The table lists the mean nearest-neighbour distances of 12 crystals of four elements, calculated with r2SCAN+rVV10 in VASP 6.6.1. Unlike the other columns, the mean atomic mass needs no calculation beyond the formula.

| crystal | mean atomic mass (u) | mean nearest-neighbour distance (Å) |
|---|---|---|
| Al2In4Sb3N3 (P3m1) | 77 | 2.32 |
| Mg2SiGeAs4 (I-4) | 56 | 2.43 |
| Ge2BiSbS5 (P3m1) | 71 | 2.69 |
| TlAgGeF6 (F-43m) | 55 | 2.01 |
| V2Ge2SnC (P3m1) | 63 | 2.25 |
| Zr2HfSnS8 (P2/m) | 61 | 2.55 |
| LaNbSi2O8 (I-4m2) | 35 | 1.74 |
| GaInSbAs (Pmm2) | 95 | 2.58 |
| CdHgSeS (Pmm2) | 106 | 2.58 |
| ScGe2BiTe5 (P3m1) | 115 | 2.94 |
| HfMoTeSe3 (P3m1) | 106 | 2.64 |
| MgGeSn2N4 (C2) | 49 | 2.01 |

Mean atomic mass and mean nearest-neighbour distance tend to rise together in this table. CdHgSeS goes against this: its mean atomic mass is higher than that of Ge2BiSbS5 (106 u against 71 u), yet its mean nearest-neighbour distance is smaller (2.58 Å against 2.69 Å). Mean nearest-neighbour distance ranges from 1.74 Å for LaNbSi2O8 to 2.94 Å for ScGe2BiTe5.